# Table of surface energy, work function and density of states near the Fermi level for films that contain tungsten

PBE calculations in GPAW gave the surface energy, work function and density of states near the Fermi level listed here for 11 films that contain tungsten.

| crystal | crystal structure | film | surface energy (J/m²) | work function (eV) | DOS within 0.2 eV of the Fermi level (states/eV per atom) |
|---|---|---|---|---|---|
| Nb3W(110) | Fm-3m | 4.6 Å | 2.38 | 4.419 | 1.4 |
| VWSi4(100) | C2/m | 3.9 Å | 2.21 | 4.401 | 1.2 |
| CoWP(100) | Pnma | 5.8 Å | 2.83 | 4.933 | 1.2 |
| Pt3W(100) | I4/mmm | 3.9 Å | 2.20 | 5.534 | 1.0 |
| IrW(001) | Pmma | 14.6 Å | 2.48 | 5.084 | 0.8 |
| TaW2(10-10) | P-3m1 | 11.8 Å | 3.37 | 4.204 | 0.7 |
| WP(100) | Pnma | 8.6 Å | 2.23 | 4.936 | 0.6 |
| PdWSi(010) | Pnma | 3.6 Å | 1.85 | 4.631 | 0.5 |
| WSiC2(10-10) | P6_3mc | 8.1 Å | 1.56 | 4.347 | 0.4 |
| IrWO4(010) | Cmmm | 13.5 Å | 0.80 | 4.896 | 0.4 |
| WC(10-10) | wurtzite | 10.8 Å | 1.70 | 4.347 | 0.4 |

A higher surface energy tends to go with a higher density of states near the Fermi level. TaW2(10-10) goes against this: its surface energy is higher than that of VWSi4(100) (3.37 J/m² against 2.21 J/m²), yet its density of states near the Fermi level is lower (0.7 states/eV per atom against 1.2 states/eV per atom). A further exception: with 2.23 J/m² against 2.20 J/m², WP(100) has a higher surface energy than Pt3W(100), yet a lower density of states near the Fermi level (0.6 states/eV per atom against 1.0 states/eV per atom). TaW2(10-10) has the highest surface energy in the table, 3.37 J/m², and IrWO4(010) the lowest surface energy, 0.80 J/m². Pt3W(100) (2.20 J/m²) and WP(100) (2.23 J/m²) hardly differ in surface energy, but their density of states near the Fermi level is 1.0 states/eV per atom and 0.6 states/eV per atom.